# Results for crystals of three elements: volume per atom, maximum zone-centre phonon frequency without LO shift and formation energy

For 16 crystals of three elements, the volume per atom, maximum zone-centre phonon frequency without LO shift and formation energy were calculated with PET-MAD-S 1.6+D3(BJ) using UPET, and the table gives the results.

```
crystal           volume per atom (Å³)  max. phonon at Γ, no LO shift (cm⁻¹)  formation energy (eV/atom)
Al2PN (R3m)                     14.712                                682.78                       -0.83
PaRbF6 (Cmme)                   18.302                                561.78                       -3.84
Bi3Te2Se (P3m1)                 33.062                                158.06                       -0.29
LiAgCl2 (Pmn2_1)                22.784                                374.07                       -1.36
In5As3P2 (R3m)                  26.914                                328.29                       -0.36
HfPbN2 (P3m1)                   19.171                                720.75                       -0.80
CdHgCl4 (C2/m)                  25.237                                230.63                       -1.12
Mg3Cd5Te8 (Pm)                  33.935                                277.71                       -0.74
Zr4SeS7 (P3m1)                  23.055                                346.61                       -1.85
SiGe5N8 (R-3m)                   9.480                                885.79                       -0.33
Al5As3P2 (Imm2)                 21.619                                445.38                       -0.64
CdZnS2 (R3m)                    22.008                                346.83                       -0.92
InAlN2 (R-3m)                   10.258                                663.94                       -0.64
HfPtSe4 (P2/m)                  23.130                                224.64                       -0.90
Ga8Se7S (P3m1)                  23.981                                329.11                       -0.70
MoPBr (P6_3mc)                  19.350                                388.85                       -0.36
```

At 885.79 cm⁻¹, the maximum zone-centre phonon frequency without LO shift of SiGe5N8 is the highest in the set, and at 158.06 cm⁻¹, that of Bi3Te2Se is the lowest. Where the volume per atom is larger, the maximum zone-centre phonon frequency without LO shift is usually lower. Compare In5As3P2 with HfPtSe4: the volume per atom is 26.914 Å³ against 23.130 Å³, while the maximum zone-centre phonon frequency without LO shift is 328.29 cm⁻¹ against 224.64 cm⁻¹, so In5As3P2 has the higher maximum zone-centre phonon frequency without LO shift despite the larger volume per atom. Likewise, the volume per atom of HfPbN2 is larger than that of InAlN2, 19.171 Å³ against 10.258 Å³, yet the maximum zone-centre phonon frequency without LO shift of HfPbN2 is higher, 720.75 cm⁻¹ against 663.94 cm⁻¹. Split by whether they contain nitrogen, the crystals differ in mean maximum zone-centre phonon frequency without LO shift: 738.32 cm⁻¹ for those 4, 334.33 cm⁻¹ for the others. The volume per atom barely differs between HfPbN2 (19.171 Å³) and MoPBr (19.350 Å³), while the maximum zone-centre phonon frequency without LO shift does: 720.75 cm⁻¹ against 388.85 cm⁻¹.